# Calculated change in volume per atom, distance to the site's neighbours and substitution energy of point defects in crystals that contain oxygen

For 13 point defects in crystals that contain oxygen, the table gives the change in volume per atom, distance to the site's neighbours and substitution energy as calculated with r2SCAN+rVV10 in the unnamed plane-wave code.

| crystal | crystal structure | defect | change in volume (%) | mean distance to neighbours (Å) | substitution energy (eV) |
|---|---|---|---|---|---|
| SnO | P4/nmm | P-doped, cell of 32 atoms | 2.582 | 2.49 | 5.20 |
| CoH2O2 | C2/m | Ag-doped, cell of 30 atoms | 3.768 | 2.42 | 2.30 |
| CaSc2O4 | Cmcm | Y-doped, cell of 42 atoms | −0.304 | 2.33 | −0.39 |
| Cu2O | Pn-3m | In-doped, cell of 48 atoms | 2.388 | 2.33 | 0.16 |
| PbO2 | Pbcn | N-doped, cell of 24 atoms | 1.312 | 2.22 | 4.22 |
| Mg2GeO4 | spinel | Cd-doped, cell of 56 atoms | 1.596 | 2.22 | 4.31 |
| LiTaO3 | R3c | B-doped, cell of 40 atoms | −0.915 | 2.15 | 4.48 |
| Mg2Zn5O7 | R3m | Y-doped, cell of 42 atoms | 2.842 | 2.13 | −0.19 |
| RuO2 | Pa-3 | S-doped, cell of 48 atoms | 1.888 | 2.13 | 2.55 |
| Pt2Bi2O7 | Fd-3m | Cr-doped, cell of 44 atoms | −1.010 | 1.98 | −4.35 |
| Cd2SnO4 | Pbam | Ge-doped, cell of 28 atoms | −2.340 | 1.94 | 0.38 |
| SrTiO3 | cubic perovskite | W-doped, cell of 40 atoms | 0.928 | 1.93 | 3.97 |
| WO3 | P4/nmm | As-doped, cell of 32 atoms | −2.412 | 1.78 | 6.98 |

The table places P-doped SnO at one end of the distance to the site's neighbours range, with 2.49 Å, and As-doped WO3 at the other, with 1.78 Å. The table shows a tendency for change in volume per atom and distance to the site's neighbours to rise together. The tendency does not hold for Y-doped Mg2Zn5O7 and Y-doped CaSc2O4. With 2.842 % against −0.304 %, Y-doped Mg2Zn5O7 has the larger change in volume per atom, yet its distance to the site's neighbours (2.13 Å) is smaller than that of Y-doped CaSc2O4 (2.33 Å).

Each defect is neutral, and its energy counts atoms exchanged with the pure elements.